## Computed distance to the site's neighbours and change in volume per atom for a set of point defects in crystals that contain silicon

For 8 point defects in crystals that contain silicon, the distance to the site's neighbours and change in volume per atom were calculated with PBEsol. The program used was the unnamed code. The table below shows the results.

```
crystal  crystal structure                                             defect  mean distance to neighbours (Å)  change in volume (%)
Ti2SiGe               C2/m                                             20% As                            2.833                 1.520
TiNiSi2               Pmmm  12.5% Ta, +1.5% biaxial strain in the (010) plane                            2.659                 0.392
Si5Sn3                Amm2                         Ga-doped, cell of 32 atoms                            2.480                -1.585
Si3Ge5                P3m1                                             20% Ga                            2.455                 0.226
Si7Ge3                Imm2                                           16.7% As                            2.447                -0.418
Si5Ge7                  C2                                           6.67% Ga                            2.405                 0.372
Si4Ge3                 R3m                                            12.5% P                            2.322                -1.125
Si3C2                   Cm                                            16.7% B                            1.597                -7.809
```

The table shows a tendency for the change in volume per atom to increase with the distance to the site's neighbours. Some crystals do not fit this tendency. Ga-doped Si5Sn3 and Si5Ge7 with 6.67% Ga do not follow this tendency. Ga-doped Si5Sn3 has the larger distance to the site's neighbours (2.480 Å against 2.405 Å), but its change in volume per atom is smaller (-1.585 % against 0.372 %). Ti2SiGe with 20% As has the largest distance to the site's neighbours, 2.833 Å. Si3C2 with 16.7% B has the smallest, 1.597 Å.